The table below lists the maximum zone-centre phonon frequency without LO shift, volume per atom and net spin moment per atom of 7 crystals of the CsCl type, as calculated with PBE in VASP 6.6.1.

```
crystal  max. phonon at Γ, no LO shift (cm⁻¹)  volume per atom (Å³)  net moment per atom (μB)
CoPt                                    195.4                 13.67                      1.16
NiPd                                    207.5                 13.29                      0.52
EuCu                                    119.4                 23.71                      3.55
CoAg                                    208.9                 14.44                      0.84
AlFe                                    346.4                 11.87                      0.35
ZrCo                                    184.2                 16.30                      0.46
DyZn                                    127.5                 23.60                      2.34
```

The volume per atom ranges from 11.87 Å³ for AlFe to 23.71 Å³ for EuCu. On the whole, the crystals with the higher maximum zone-centre phonon frequency without LO shift are those with the smaller volume per atom. An exception is CoAg. Its maximum zone-centre phonon frequency without LO shift of 208.9 cm⁻¹ exceeds the 195.4 cm⁻¹ of CoPt, but its volume per atom, 14.44 Å³, is larger than that of CoPt, 13.67 Å³.